**Crystals that contain chlorine: band gaps**

Listed below are the band gaps of 9 crystals that contain chlorine. The numbers come from calculations with PBE as the method and GPAW with local orbitals as the code. The geometries come from a prior relaxation with PBEsol, a method other than the one used for the properties. The mean atomic mass in the table is not a calculated result but follows directly from the formula.

| crystal | structure | band gap (eV) | mean atomic mass (u) |
|---|---|---|---|
| Fe2AsCl | P-6m2 | 0.000 | 56 |
| Fe2Sb2P3Cl3 | Pmm2 | 0.000 | 55 |
| V2Sb2P3Cl3 | Pmm2 | 0.000 | 54 |
| Cu2BrCl | Pmc2_1 | 0.376 | 61 |
| CuCl | zinc blende | 0.401 | 49 |
| Cu4ICl3 | P-43m | 0.502 | 61 |
| In4I2BrCl | Cm | 0.997 | 104 |
| TlCl | Cmcm | 2.257 | 120 |
| LiAgCl2 | R-3m | 2.549 | 46 |

Between the band gap and the mean atomic mass, no consistent trend can be seen here.